The table below holds change in volume per atom, maximum atomic spin moment and substitution energy for 11 point defects in crystals that contain selenium. All values were calculated with r2SCAN using the unnamed plane-wave code.

```
crystal     crystal structure                      defect  change in volume (%)  max. spin moment of an atom (μB)  substitution energy (eV)
MgSe                 wurtzite  Ag-doped, cell of 48 atoms                 0.103                               0.3                      3.82
CaSeO4                 I4_1/a   H-doped, cell of 24 atoms                 1.057                               0.4                      3.42
BaAl2Se2S2               Cccm  As-doped, cell of 28 atoms                 0.813                               0.4                      2.97
Cd3Se2S                    Cm  As-doped, cell of 36 atoms                 0.678                               0.3                      2.37
Na4SeSO8                 F222  Cl-doped, cell of 28 atoms                 8.078                               0.2                      1.61
Zn3Hg2Se5                 R3m  Fe-doped, cell of 30 atoms                 0.083                               3.5                      1.17
GeSe2                   I-42d   I-doped, cell of 48 atoms                 2.243                               0.1                      1.17
PbSe                rock salt  Cr-doped, cell of 54 atoms                −1.334                               3.8                      0.88
Bi2SeO2                I4/mmm  Mo-doped, cell of 25 atoms                 0.489                               1.7                      0.63
MnBi2Se4                 C2/m  Sb-doped, cell of 28 atoms                 0.130                               4.4                      0.33
KNi2Se2                I4/mmm  Mn-doped, cell of 25 atoms                 3.225                               3.9                     −1.73
```

The highest substitution energy belongs to Ag-doped MgSe (3.82 eV) and the lowest to Mn-doped KNi2Se2 (−1.73 eV). In most rows a higher substitution energy goes with a smaller maximum atomic spin moment. Counterexample: substitution energy of H-doped CaSeO4 is higher than that of I-doped GeSe2 (3.42 eV, 1.17 eV), yet the maximum atomic spin moment of H-doped CaSeO4 is larger (0.4 μB, 0.1 μB).

The defects considered carry no charge, and their energies assume atoms exchanged with the pure elements.